Table of distance to the site's neighbours and change in volume per atom for point defects in crystals that contain indium

The table below lists distance to the site's neighbours and change in volume per atom for 7 point defects in crystals that contain indium. All values were calculated with CHGNet 0.3.0 in the chgnet package.

```
crystal     crystal structure                                                              defect  mean distance to neighbours (Å)  change in volume (%)
NbInO4                   P2/c                                          Ge-doped, cell of 24 atoms                           1.9868                −3.649
AlGa2In2P5                R3m                                                               5% Si                           2.4777                 0.418
YAl2InN4                 P3m1  Si-doped, +3% biaxial strain in the (0001) plane, cell of 32 atoms                           1.8455                −0.557
Ga2InP3                  Imm2                     16.7% Si, −1% biaxial strain in the (001) plane                           2.4531                 0.094
In3SbP2                  P3m1                                          Sn-doped, cell of 24 atoms                           2.8535                −0.388
In3AsP2                  P3m1                                          Si-doped, cell of 24 atoms                           2.5461                −0.024
Ga5InN6                  P3m1                                                             5.56% C                           1.9654                 0.929
```

Sorting by distance to the site's neighbours doesn't bring the change in volume per atom into any clear order.